# Electron affinity, ionisation energy and band gap across films with (100) faces

Here we turn to 8 films with (100) faces. Their electron affinity, ionisation energy and band gap, as calculated with r2SCAN in GPAW 26.7.0, are listed in the table that follows. The geometries entering these calculations come from a prior relaxation with PBE.

| crystal | crystal structure | film | electron affinity (eV) | ionisation energy (eV) | band gap (eV) |
|---|---|---|---|---|---|
| Pb6SeS5(100) | C2/m | 12.8 Å | 3.3 | 4.697 | 1.386 |
| SiO2(100) | – | 8 Å, O at the surface | 3.7 | 9.097 | 5.440 |
| K2PdAs2(100) | Cmcm | 6.6 Å | 1.0 | 1.812 | 0.799 |
| Al4GaP5(100) | I-4 | 13.1 Å | 4.7 | 5.792 | 1.116 |
| BeO(100) | P4_2/mnm | 4.6 Å | 1.1 | 7.152 | 6.081 |
| PdPtS2(100) | – | 9 Å, S at the surface | 5.2 | 5.607 | 0.376 |
| GaAlAs2(100) | Pmn2_1 | 8.1 Å | 3.8 | 5.650 | 1.866 |
| RbAlF4(100) | P4/mbm | 5.2 Å | 1.2 | 7.878 | 6.709 |

Of the crystals in the table, SiO2(100) has the highest ionisation energy, 9.097 eV, and K2PdAs2(100) the lowest, 1.812 eV. We can see a general tendency here: where the ionisation energy is higher, the band gap is mostly larger as well. Looking closely, SiO2(100) and BeO(100) do not fit the pattern. The ionisation energy is 9.097 eV for SiO2(100) and 7.152 eV for BeO(100), while the band gap is 5.440 eV for SiO2(100) and 6.081 eV for BeO(100), so the band gap of SiO2(100) is smaller.